**Calculated volume per atom and transverse speed of sound of crystals of space group R3m**

Here are the calculated volume per atom and transverse speed of sound of 14 crystals of space group R3m. Method: SevenNet-l3i5, run in SevenNet 0.13.0.

```
crystal      volume per atom (Å³)  transverse speed of sound (km/s)
Ge2SnPb                     31.18                              1.35
GaCdBiTe                    34.99                              1.39
MgSnAs2                     28.55                              1.77
NbCu3SeS3                   21.68                              1.95
YTaCu8Ag2                   14.33                              1.96
Zn3CdSe3S                   24.24                              1.96
FeNiRu2Si8                  13.91                              1.97
HfPbO2F2                    14.23                              2.09
Zr2Hf3NO4                   12.28                              2.17
B4SbAs5                     16.14                              2.26
CaZrNi2Sb2                  20.66                              2.28
ScInCdO4                    14.23                              2.58
TaNb2Co7Mo3                 13.20                              2.67
Fe2Co2Ni                    11.20                              3.11
```

The transverse speed of sound and the volume per atom mostly run against each other: a higher transverse speed of sound usually means a smaller volume per atom. Compare CaZrNi2Sb2 and FeNiRu2Si8. CaZrNi2Sb2 has a higher transverse speed of sound (2.28 km/s, against 1.97 km/s for FeNiRu2Si8), but a larger volume per atom (20.66 Å³, against 13.91 Å³). The same holds for ScInCdO4 and Zr2Hf3NO4. ScInCdO4 has a higher transverse speed of sound than Zr2Hf3NO4 (2.58 km/s and 2.17 km/s). Its volume per atom, however, is larger (14.23 Å³ and 12.28 Å³). The transverse speed of sound of Zn3CdSe3S is 1.96 km/s, close to the 1.97 km/s of FeNiRu2Si8. Yet the volume per atom is 24.24 Å³ for Zn3CdSe3S and 13.91 Å³ for FeNiRu2Si8.